# Calculated minimum direct gaps of crystals that contain tin

Calculations with PBE in Quantum ESPRESSO provide the minimum direct gaps of 8 crystals that contain tin, which are set out in the table below. The crystal structures used in these calculations had previously been relaxed with PBEsol. Unlike the other columns, the mean atomic mass is not calculated but simply follows from the formula of each crystal. Calculations like these leave open whether all of the crystals can be produced, and a number of them have so far existed only on paper.

| crystal | structure | mean atomic mass (u) | minimum direct gap (eV) |
|---|---|---|---|
| Cu2ZnSnS4 | I-4 | 54.9 | 0.171 |
| Sn3N4 | P6_3/m | 58.9 | 0.197 |
| NaSnP | P6_3mc | 57.6 | 1.281 |
| GeSnN2 | Ima2 | 54.8 | 1.514 |
| SnO2 | fluorite | 50.2 | 1.529 |
| SnSiO4 | F-43m | 35.1 | 3.000 |
| HfSiSnO6 | P2 | 46.8 | 3.552 |
| Hf4Zn3SnO12 | Im-3 | 61.0 | 3.770 |

The largest minimum direct gap in the table is found for Hf4Zn3SnO12, namely 3.770 eV, and the smallest for Cu2ZnSnS4, namely 0.171 eV. For the crystals considered here, knowing the mean atomic mass says little about the minimum direct gap, as no consistent relation between them can be seen. For the 4 crystals that contain oxygen, the minimum direct gap averages 2.963 eV, whereas for the remaining crystals it averages 0.791 eV.